# Table of maximum atomic spin moment, defect formation energy and outward shift of the neighbours for point defects in crystals that contain aluminium

For 8 point defects in crystals that contain aluminium, the table gives the maximum atomic spin moment, defect formation energy and outward shift of the neighbours as calculated with PBEsol in VASP.

| crystal | crystal structure | defect | max. spin moment of an atom (μB) | defect formation energy (eV) | mean outward shift of neighbours (Å) |
|---|---|---|---|---|---|
| Li2AlFeO4 | Pmn2_1 | Li vacancy, cell of 31 atoms | 3.74 | 4.293 | 0.153 |
| Al5In3N8 | P3m1 | N vacancy (site 2 of 8), cell of 47 atoms | 0.15 | 0.882 | -0.116 |
| AlNi3 | Cu3Au type | Al vacancy, cell of 31 atoms | 0.37 | 2.126 | -0.039 |
| MgAl4CuO8 | F-43m | O vacancy (next to 3 Al and 1 Mg), cell of 27 atoms | 0.17 | 5.592 | 0.184 |
| Sc2AlGaN4 | P3m1 | N vacancy (next to 4 Sc), cell of 31 atoms | 0.13 | 4.534 | 0.024 |
| AlCoCu | P3m1 | Cu vacancy, cell of 26 atoms | 1.07 | 1.342 | -0.020 |
| AlFe3N4 | R3m | Fe vacancy (site 1 of 3), cell of 31 atoms | 0.00 | 2.324 | 0.114 |
| AlGaO3 | R-3 | Al vacancy, cell of 39 atoms | 0.34 | 12.213 | 0.189 |

The defect formation energy of the Al vacancy in AlGaO3, 12.213 eV, is the highest in the table, and that of the N vacancy in Al5In3N8, 0.882 eV, is the lowest. On the whole, the outward shift of the neighbours rises with the defect formation energy, though not in every case. An exception is the Al vacancy in AlNi3: its defect formation energy is higher than that of the Cu vacancy in AlCoCu (2.126 eV against 1.342 eV), yet its outward shift of the neighbours is smaller (-0.039 Å against -0.020 Å). Averaged over the 3 crystals that contain oxygen, the defect formation energy is 7.366 eV, against 2.242 eV for the rest. Energies are for neutral defects whose atoms are exchanged with the pure elements.